The table lists maximum gap near the Fermi level, change in volume per atom and distance to the site's neighbours for 12 point defects in crystals that contain gallium, calculated with r2SCAN in the unnamed code.

| crystal | crystal structure | defect | max. gap near the Fermi level (eV) | change in volume (%) | mean distance to neighbours (Å) |
|---|---|---|---|---|---|
| AlGa2InSb4 | Pmm2 | 12.5% Ge | 0.45 | -2.76 | 2.5599 |
| GaCuO2 | Pna2_1 | 25% Al | 0.41 | -1.65 | 1.7720 |
| Al2Ga4P5N | C2 | 8.33% Ge | 0.76 | 0.46 | 2.2891 |
| MgGa2O4 | Imma | Zn-doped, cell of 56 atoms | 3.29 | 0.54 | 1.9541 |
| GaAlP2 | P3m1 | Mg-doped, cell of 36 atoms | 1.86 | 0.90 | 2.4915 |
| Sr6AlGaN6 | P-6 | C-doped, cell of 28 atoms | 0.50 | 1.09 | 1.9528 |
| Ga2Se3 | I4_1md | Bi-doped, cell of 40 atoms | 1.36 | 1.74 | 2.7146 |
| Ga2O3 | C2/m | As-doped, cell of 30 atoms | 2.14 | 2.54 | 1.9546 |
| Ga5In2P7 | Imm2 | 20% Hg | 0.83 | 2.84 | 2.5207 |
| Al3GaIn2N6 | P3m1 | S-doped, cell of 36 atoms | 1.15 | 3.93 | 2.3057 |
| GaInCu2O4 | Pmma | Pb-doped, cell of 32 atoms | 0.44 | 5.29 | 2.2992 |
| AlGa2N3 | Imm2 | 25% Sn | 1.90 | 6.96 | 2.1339 |

The largest distance to the site's neighbours in the table belongs to Bi-doped Ga2Se3 (2.7146 Å), the smallest to GaCuO2 with 25% Al (1.7720 Å). The distance to the site's neighbours and the change in volume per atom vary largely independently of one another across the table. Al2Ga4P5N with 8.33% Ge and Pb-doped GaInCu2O4 have nearly the same distance to the site's neighbours (2.2891 Å and 2.2992 Å), yet their changes in volume per atom differ clearly: 0.46 % and 5.29 %. Among the 4 crystals that contain oxygen, the distance to the site's neighbours averages 1.9950 Å. For the remaining crystals, the average is 2.3710 Å.